## Crystals that contain carbon: minimum direct gap, formation energy and density

We start with a table of 9 crystals that contain carbon. Its columns show the minimum direct gap, formation energy and density, each calculated with GPAW 26.7.0 at the PBEsol level.

```
crystal            minimum direct gap (eV)  formation energy (eV/atom)  density (g/cm³)
KAsCO (R3m)                           3.13                     -0.4396             2.14
RbC2N3 (Pbcm)                         4.60                     -0.0853             2.38
K2SrC2O6 (R-3m)                       3.94                     -2.0659             2.92
CaGeCS (Pmm2)                         0.69                     -0.0920             3.34
KCdCO3F (P-6m2)                       1.96                     -1.7709             3.97
LiCuB2C2 (P-3m1)                      1.01                     -0.0442             4.12
HfSi4C5 (P3m1)                        1.33                     -0.1078             5.11
ZrC (zinc blende)                     0.48                     -0.2359             5.36
SnC3 (P-4m2)                          0.56                      1.4201             6.36
```

- There is a tendency here: the higher the density, the smaller the minimum direct gap. It does not hold for every pair.
- Compared with CaGeCS, HfSi4C5 has the higher density (5.11 g/cm³ against 3.34 g/cm³), yet its minimum direct gap of 1.33 eV is larger than the 0.69 eV of CaGeCS.
- Of the crystals in the table, SnC3 has the highest density, at 6.36 g/cm³, and KAsCO has the lowest, at 2.14 g/cm³.